## Calculated net spin moment per atom and band gap on the k-point mesh of crystals that contain potassium

Listed below are 10 crystals that contain potassium with their net spin moment per atom and band gap on the k-point mesh, as obtained from PBE+U calculations in VASP 6.6.1. A gap below 0.1 eV counts as zero.

```
crystal	structure	net moment per atom (μB)	gap on the k-point mesh (eV)
K4Eu2SnBi4	Cm	0.636	0.1
K2V2MnO7	P-42_1m	0.417	2.4
KZn3FeF9	P-6c2	0.286	1.9
K2MnCoF7	Imma	0.091	0.3
K6TiV2F18	P-3m1	0.074	2.0
KV2BiO6	P4mm	0.000	2.0
CsKVF5	C2/m	0.000	2.6
KNi3F10	I-42m	0.000	1.2
K4Mn3O6	P-1	0.000	0.2
K3LiFe2F9	P4/mmm	0.000	0.0
```

In this set, the band gap on the k-point mesh shows no clear dependence on the net spin moment per atom.